**Crystals of space group P2/m that contain nitrogen: calculated lattice parameter b and lattice parameter a**

The following table gathers calculated values of the lattice parameter b and lattice parameter a for 11 crystals of space group P2/m that contain nitrogen. All of them come from PBE calculations carried out in VASP.

| crystal | b (Å) | a (Å) |
|---|---|---|
| Sc2AlIn3N6 | 3.2203 | 5.5851 |
| VCrW2N4 | 2.8074 | 4.8307 |
| Al3WN4 | 2.8243 | 5.0813 |
| ZrHf2TiN4 | 3.1850 | 5.5003 |
| Ta3WN4 | 2.9085 | 5.0168 |
| Hf5Nb3N8 | 4.4843 | 6.4272 |
| Al5InN6 | 2.9587 | 5.1487 |
| YSc4GaN6 | 3.2196 | 5.5837 |
| ZrHfCr2N4 | 3.1587 | 5.1037 |
| HfTaNb2N4 | 3.1495 | 5.4439 |
| Hf2TiCrN4 | 3.1402 | 5.2549 |

The lattice parameter b is largest for Hf5Nb3N8 (4.4843 Å) and smallest for VCrW2N4 (2.8074 Å). There is a general tendency for the lattice parameter a to be larger where the lattice parameter b is larger.

Compare ZrHfCr2N4 with Hf2TiCrN4. Although ZrHfCr2N4 has the larger lattice parameter b (3.1587 Å versus 3.1402 Å), its lattice parameter a of 5.1037 Å is smaller than that of Hf2TiCrN4, which is 5.2549 Å. If we separate out the 3 crystals that contain tungsten, their mean lattice parameter b comes to 2.8467 Å, while the rest average 3.3145 Å. Not every crystal considered here need be one that can be made. Some exist only on paper, and calculations of this kind cannot settle the question.